## Lattice parameter b and lattice parameter a computed for crystals of space group Fmmm that contain boron

The data set contains 7 crystals of space group Fmmm that contain boron. For each, the lattice parameter b and lattice parameter a were calculated with PBE, using GPAW.

```
crystal   b (Å)  a (Å)
MnCoB     7.060   4.18
La3Ru8B6  9.835   5.57
FeNiB     7.055   4.21
CoRuB     7.266   4.54
CoPdB     7.314   4.64
FeCoB     7.053   4.20
CoNiB     7.020   4.22
```

Of the crystals listed, La3Ru8B6 has the largest lattice parameter b (9.835 Å) and CoNiB the smallest (7.020 Å). Crystals with a larger lattice parameter a tend to have a larger lattice parameter b as well, although the relation is not strict. One case that departs from this is CoNiB, whose lattice parameter a of 4.22 Å exceeds the 4.18 Å of MnCoB, while its lattice parameter b of 7.020 Å is smaller than the 7.060 Å of MnCoB.